## Calculated mean nearest-neighbour distance, surface energy and density of states near the Fermi level of films that contain titanium

For 6 films that contain titanium, I calculated the mean nearest-neighbour distance, surface energy and density of states near the Fermi level with PBEsol as implemented in VASP 6.6.1. The results are collected in the following table.

| crystal | crystal structure | film | mean nearest-neighbour distance (Å) | surface energy (J/m²) | DOS within 0.2 eV of the Fermi level (states/eV per atom) |
|---|---|---|---|---|---|
| LiTiO2(001) | I4_1/amd | 4.2 Å | 2.0007 | 0.9 | 0.3 |
| Ti2NO(11-20) | R-3m | 4.5 Å | 2.0119 | 2.5 | 0.8 |
| TiNbC2(110) | P4/mmm | 4.4 Å | 2.1192 | 1.9 | 0.4 |
| Ti2AlC(11-20) | P6_3/mmc | 7.6 Å | 2.2076 | 2.7 | 0.8 |
| HfTiSiGe(010) | P2_1/m | 5.5 Å | 2.5240 | 1.9 | 0.5 |
| TiCu(001) | P4/nmm | 5.8 Å | 2.5513 | 2.9 | 2.3 |

In this set, the surface energy is highest for TiCu(001) and lowest for LiTiO2(001). Looking at the densities of states near the Fermi level and surface energies together, a higher density of states near the Fermi level is mostly accompanied by a higher surface energy.